Calculated density and formation energy of crystals of three elements

The following table holds results for 7 crystals of three elements, namely their density and formation energy. These were computed with vdW-DF2 in VASP. No calculation is involved in the mean atomic mass, which is obtained from the formula.

| crystal | density (g/cm³) | mean atomic mass (u) | formation energy (eV/atom) |
|---|---|---|---|
| BaSnF6 (R-3m) | 4.769 | 46.25 | -3.2881 |
| SrNiCl6 (R-3m) | 2.944 | 44.88 | -1.3895 |
| BaGeF6 (R-3m) | 4.560 | 40.49 | -3.2611 |
| BaSiF6 (R-3m) | 4.202 | 34.93 | -3.7150 |
| Mg3ZnS4 (P-43m) | 2.400 | 33.32 | -1.5699 |
| LiBS2 (I-42d) | 2.206 | 20.47 | -0.9593 |
| CSO (R3m) | 1.540 | 20.02 | -0.7965 |

The formation energy ranges from -3.7150 eV/atom for BaSiF6 to -0.7965 eV/atom for CSO. In this table, a higher density mostly goes along with a lower formation energy.

One exception is BaSnF6 compared with BaSiF6: its density is higher, 4.769 g/cm³ against 4.202 g/cm³, but its formation energy of -3.2881 eV/atom is higher than the -3.7150 eV/atom of BaSiF6. The 3 crystals that contain fluorine have a mean formation energy of -3.4214 eV/atom, against -1.1788 eV/atom for the rest. The series BaSiF6 -3.7150 eV/atom, BaGeF6 -3.2611 eV/atom, BaSnF6 -3.2881 eV/atom differs only in one element, taken further down the same group each time. Along it, the formation energy does not change in one direction throughout.